The table below lists the densities of states near the Fermi level of 10 crystals of space group C2 that contain germanium, calculated with PBE in SIESTA. Structural relaxation was done separately, with PBEsol, prior to the calculations reported here. The mean atomic mass needs no calculation of this kind, since it is fixed by the formula of each crystal.

```
crystal      DOS within 0.2 eV of the Fermi level (states/eV per atom)  mean atomic mass (u)
Ta2NbSi3Ge3                                                      0.364                 84.11
ZrPtSi2Ge2                                                       0.505                 81.29
TiTaSi2Ge2                                                       0.283                 71.71
HfTiSi2Ge2                                                       0.335                 71.30
ZrPdSi2Ge2                                                       0.502                 66.51
ZrNiSi2Ge2                                                       0.505                 58.56
TiNbSi2Ge2                                                       0.276                 57.03
ZrTiSi3Ge                                                        0.353                 49.33
TiVSi3Ge                                                         0.337                 42.62
Ti2Si3Ge                                                         0.365                 42.10
```

The density of states near the Fermi level follows no steady course down the group in the series ZrNiSi2Ge2 0.505 states/eV per atom, ZrPdSi2Ge2 0.502 states/eV per atom, ZrPtSi2Ge2 0.505 states/eV per atom. Plotted against each other, the mean atomic mass and the density of states near the Fermi level of these crystals scatter without a clear trend. A mean density of states near the Fermi level of 0.325 states/eV per atom is found for the 6 crystals that contain titanium, compared with 0.469 states/eV per atom for all other entries.